### Calculated electron affinity and band gap for a set of sheets that contain germanium

Tabulated are calculated electron affinity and band gap (r2SCAN+rVV10, VASP) for 11 sheets that contain germanium. Geometries come from an earlier relaxation with PBE+D3(BJ).

| crystal | form | electron affinity (eV) | band gap (eV) |
|---|---|---|---|
| GeSnSe4 | 2 layers | 5.68 | 0.36 |
| GeSnS4 | 2 layers | 5.65 | 1.11 |
| GeSn3Se8 | single layer | 5.55 | 0.63 |
| GeSn2Se6 | single layer | 5.51 | 0.60 |
| CrGeTe3 | 2 layers | 4.59 | 0.52 |
| GeS2 | 4 layers | 4.40 | 1.51 |
| GeP | 2 layers | 4.20 | 0.89 |
| SiGe2P3 | 2 layers | 4.14 | 1.05 |
| CdGeI4 | 3 layers | 3.87 | 2.18 |
| GeAsSe | single layer | 3.73 | 2.21 |
| NaGeI3 | 2 layers | 3.32 | 2.86 |

A larger band gap tends to go with a smaller electron affinity. Counter to this, the electron affinity of GeSnS4 (5.65 eV) is larger than that of CrGeTe3 (4.59 eV), although GeSnS4 has the larger band gap (1.11 eV against 0.52 eV). Crystals that contain tin (4 in total) average 0.68 eV in band gap, the others 1.60 eV.